Using PBEsol as implemented in SIESTA 5.4.2, the work function and density of states near the Fermi level of 10 films that contain gallium were calculated. The results are shown below. Structural relaxation had been done earlier, with PBE.

| crystal | crystal structure | film | work function (eV) | DOS within 0.2 eV of the Fermi level (states/eV per atom) |
|---|---|---|---|---|
| GaSb(100) | I-4m2 | 13.9 Å | 4.136 | 0.4 |
| Ga3Ni2(0001) | P-3m1 | 14.8 Å | 4.421 | 0.3 |
| GaBi(100) | P4/nmm | 7.0 Å | 4.143 | 0.5 |
| AlGa2Co3(110) | – | 12 Å, Al at the surface | 4.759 | 0.6 |
| LiHfGa(11-20) | P-6m2 | 11.0 Å | 3.687 | 1.0 |
| CaGa2C2(110) | P2/m | 10.2 Å | 3.203 | 0.2 |
| MnGaGe(100) | P4/nmm | 3.9 Å | 4.365 | 0.6 |
| GaCo(110) | – | 12 Å, Ga at the surface | 4.757 | 0.6 |
| TiGa2Co3(110) | – | 12 Å, Ti at the surface | 4.233 | 0.8 |
| Lu2Ga3Tl3(111) | – | 10 Å, Tl at the surface | 3.880 | 0.5 |

The density of states near the Fermi level is highest for LiHfGa(11-20) and lowest for CaGa2C2(110), with values of 1.0 states/eV per atom and 0.2 states/eV per atom. For the crystals listed, the density of states near the Fermi level and the work function appear to be unrelated in any clear way.